The table lists 9 crystals that contain zirconium. For each one it gives the basal-plane phonon-limited resistivity at 300 K, mean nearest-neighbour distance and formation energy. All values were calculated with r2SCAN in the unnamed code.

```
crystal	structure	basal-plane phonon-limited resistivity at 300 K (μΩ cm)	mean nearest-neighbour distance (Å)	formation energy (eV/atom)
ZrTi3N4	I4/mmm	23.12	2.14	-1.89
Zr2W3N5	P-6m2	41.33	2.19	-0.85
Zr2Mo3N5	P-6m2	37.34	2.20	-0.85
ZrNb5N6	P-6m2	26.14	2.21	-1.39
ZrHfN2	R-3m	17.88	2.26	-1.92
ZrHfC	R3m	25.39	2.27	-0.77
ZrHfC2	P-6m2	18.53	2.33	-0.89
Zr3Al3Cu2Pt	P-62m	74.36	2.62	-0.72
ZrPtGe2	P4/nmm	32.24	2.70	-0.66
```

Crystals with a higher basal-plane phonon-limited resistivity at 300 K tend to have a higher formation energy as well. Compare Zr2W3N5 (basal-plane phonon-limited resistivity at 300 K 41.33 μΩ cm, formation energy -0.85 eV/atom) with ZrPtGe2 (basal-plane phonon-limited resistivity at 300 K 32.24 μΩ cm, formation energy -0.66 eV/atom). Zr2W3N5 has the higher basal-plane phonon-limited resistivity at 300 K, yet the lower formation energy. ZrHfN2 has the lowest basal-plane phonon-limited resistivity at 300 K of all entries. Zr3Al3Cu2Pt has the highest basal-plane phonon-limited resistivity at 300 K.